**Calculated density and electronic permittivity of crystals of space group Fm-3m**

Calculations with PBE in VASP gave the density and electronic permittivity listed here for 8 crystals of space group Fm-3m.

```
crystal     density (g/cm³)  electronic relative permittivity
Ba2HfPbO6               8.1                             5.204
K2NbSbO6                5.0                             4.923
Ba2CaMoO6               5.6                             4.784
Cs2AgBiCl6              4.0                             3.994
Rb2TeCl6                2.9                             3.094
Cs2NaLuCl6              3.5                             2.712
K2GaAgF6                3.8                             2.332
Cs2SiF6                 3.6                             1.967
```

Where the density is higher, the electronic permittivity is mostly higher too. K2GaAgF6 departs from this pattern relative to Rb2TeCl6. Its density is higher, 3.8 g/cm³ against 2.9 g/cm³, while its electronic permittivity is lower, 2.332 against 3.094. Splitting the table gives a mean density of 6.2 g/cm³ for the 3 crystals that contain oxygen and 3.6 g/cm³ for all others.